For this exercise, 6 films with (111) faces were calculated with PBEsol in GPAW with local orbitals, and the table gives their surface energy and work function.

\begin{tabular}{lrrrr}
\hline
crystal & crystal structure & film & surface energy (J/m²) & work function (eV) \\
\hline
Rb2SbBr6(111) & Fm-3m & 6.1 Å & 0.133 & 5.38 \\
ZnPt3(111) & Cu3Au type & 4.5 Å & 1.943 & 5.46 \\
YIn3(111) & Cu3Au type & 7.9 Å & 0.880 & 4.01 \\
Mg3Cd(111) & Cu3Au type & 12.7 Å & 0.677 & 3.95 \\
CoSi2(111) & fluorite & 9.2 Å & 1.847 & 5.16 \\
Fe(111) & bcc & 7.2 Å & 3.807 & 3.60 \\
\hline
\end{tabular}

The surface energy does not follow the work function in any clear way for these crystals. Of the crystals in the table, Fe(111) has the highest surface energy, 3.807 J/m², and Rb2SbBr6(111) the lowest, 0.133 J/m².